# Table of Poisson's ratio, band gap and Debye temperature, crystals of space group R-3

All values below are calculated results, not measurements: Poisson's ratio, band gap and Debye temperature of 11 crystals of space group R-3, obtained with r2SCAN using the unnamed code. Not all of these crystals are necessarily makeable. The calculations don't address that, and some exist only on paper.

| crystal | Poisson's ratio | band gap (eV) | elastic Debye temperature (K) |
|---|---|---|---|
| TiMnF6 | −0.01 | 1.8 | 351 |
| MnCoF6 | 0.11 | 0.8 | 424 |
| MnNiF6 | 0.12 | 1.9 | 454 |
| Li2NbSbO6 | 0.22 | 3.4 | 691 |
| Li2TaNbO6 | 0.22 | 3.3 | 631 |
| Sn | 0.24 | 0.0 | 208 |
| CoPtCl6 | 0.25 | 1.3 | 281 |
| Ca2ScBiO6 | 0.27 | 2.9 | 505 |
| LiNbO3 | 0.30 | 4.4 | 453 |
| Lu3GaO6 | 0.32 | 4.4 | 406 |
| PdPt3Te8 | 0.35 | 0.0 | 204 |

Debye temperature ranges from 204 K for PdPt3Te8 to 691 K for Li2NbSbO6. Sorting by Debye temperature roughly sorts by band gap as well, with a higher Debye temperature usually meaning a larger band gap. Ca2ScBiO6 and Lu3GaO6 do not fit the tendency. The Debye temperature of Ca2ScBiO6 is higher (505 K against 406 K), while its band gap is smaller (2.9 eV against 4.4 eV).